**Crystals that contain platinum: volume per atom, Fermi velocity and density of states near the Fermi level**

To get a feel for how such data can be read, we start from a table of 11 crystals that contain platinum. Their volume per atom, Fermi velocity and density of states near the Fermi level were calculated with SCAN in GPAW.

```
crystal               volume per atom (Å³)  mean Fermi velocity (×10⁵ m/s)  DOS within 0.2 eV of the Fermi level (states/eV per atom)
Mg2Pt (antifluorite)                  19.8                           9.911                                                       0.28
Cd2Pt (antifluorite)                  21.1                          10.917                                                       0.29
In2Pt (antifluorite)                  21.2                          11.930                                                       0.35
Al2CuPt (P3m1)                        14.4                           7.276                                                       0.36
PtPb2 (fluorite)                      25.0                           9.044                                                       0.45
ScPt (CsCl type)                      17.4                           9.253                                                       0.47
LiPt3 (Cu3Au type)                    13.8                           6.378                                                       0.49
Ti2CuPt (P4mm)                        14.8                           3.584                                                       0.65
InPt3 (Cu3Au type)                    15.7                           4.101                                                       0.66
LiY2Pt (Heusler)                      21.5                           3.575                                                       0.72
FePt (CsCl type)                      13.9                           3.775                                                       1.03
```

Reading down the column, we find that the density of states near the Fermi level is highest for FePt, at 1.03 states/eV per atom, and lowest for Mg2Pt, at 0.28 states/eV per atom. The density of states near the Fermi level and the Fermi velocity generally move in opposite directions here: where the density of states near the Fermi level is higher, the Fermi velocity is usually lower. An exception can be found in In2Pt and Mg2Pt. With 0.35 states/eV per atom, In2Pt has a higher density of states near the Fermi level than Mg2Pt with 0.28 states/eV per atom, yet its Fermi velocity (11.930 ×10⁵ m/s) is higher than the Fermi velocity of Mg2Pt (9.911 ×10⁵ m/s).